# Mean nearest-neighbour distance and band gap of sheets that contain selenium from calculation

Calculations with LDA in SIESTA supply the mean nearest-neighbour distance and band gap of 8 sheets that contain selenium, and the table collects the results.

| crystal | form | mean nearest-neighbour distance (Å) | band gap (eV) |
|---|---|---|---|
| VReSeS3 | single layer | 2.353 | 1.160 |
| ZrSe2 | 2 layers | 2.670 | 0.277 |
| Nb2Pt2Te4Se3S | single layer | 2.562 | 0.000 |
| GeSb2Te3Se | 2 layers | 2.908 | 0.000 |
| Al5GaTe2Se4 | single layer | 2.493 | 1.825 |
| GeSnSe2S2 | 2 layers | 2.525 | 0.201 |
| GaIn2Se3 | 2 layers | 2.510 | 1.153 |
| Sn2TeSeS2 | single layer | 2.658 | 0.000 |

The mean nearest-neighbour distance ranges from 2.353 Å for VReSeS3 up to 2.908 Å for GeSb2Te3Se, so these two crystals mark the smallest and the largest mean nearest-neighbour distance in the table. The table suggests that the mean nearest-neighbour distance runs against the band gap, so that a larger band gap generally goes along with a smaller mean nearest-neighbour distance. ZrSe2 and Nb2Pt2Te4Se3S run against this tendency. ZrSe2 has the larger band gap (0.277 eV against 0.000 eV), while its mean nearest-neighbour distance of 2.670 Å is larger than the 2.562 Å of Nb2Pt2Te4Se3S.